Crystals that contain lead: density and minimum optical phonon frequency

Listed are 17 crystals that contain lead with their density and minimum optical phonon frequency, as calculated with MACE-MPA-0 in MACE.

| crystal | structure | density (g/cm³) | min. optical phonon at Γ (cm⁻¹) |
|---|---|---|---|
| Ti2SnPbS6 | P4/mmm | 4.801 | -138 |
| Sn4PbS5 | I4/mmm | 5.475 | -56 |
| PbS2 | Fd-3m | 5.617 | 31 |
| V4Mn3PbO12 | Im-3 | 5.822 | -236 |
| PbSb2Te4 | I-4m2 | 6.510 | -104 |
| SnPb3S4 | Pm-3m | 6.750 | -110 |
| MgSn2PbO6 | P4/mmm | 6.994 | -212 |
| CdPb3Te2S2 | P4/mmm | 7.229 | -96 |
| Sr2HfPbO6 | Amm2 | 7.247 | 30 |
| La2SnPbO6 | P4/mmm | 7.431 | -243 |
| PbZrO3 | P4mm | 7.573 | -59 |
| ZrSnPb2O6 | I4mm | 8.141 | -82 |
| Ag2PbO2 | I4_1/amd | 8.583 | -189 |
| CaTa2PbO6 | I-42m | 8.864 | -80 |
| HfTiPb2O6 | I4/m | 9.159 | -75 |
| TaInPb2O6 | P4/mmm | 9.356 | -169 |
| Zr5CuPb3 | P6_3/mcm | 9.442 | 25 |

Across the table, density does not follow minimum optical phonon frequency in any evident way. PbS2 has the highest minimum optical phonon frequency in the table, at 31 cm⁻¹, and La2SnPbO6 the lowest, at -243 cm⁻¹.

Imaginary phonon frequencies are listed in the table as negative values. Their presence shows that the structure is unstable in the given form. Whether each of these crystals can be made is not shown by such calculations. Some of them exist only on paper.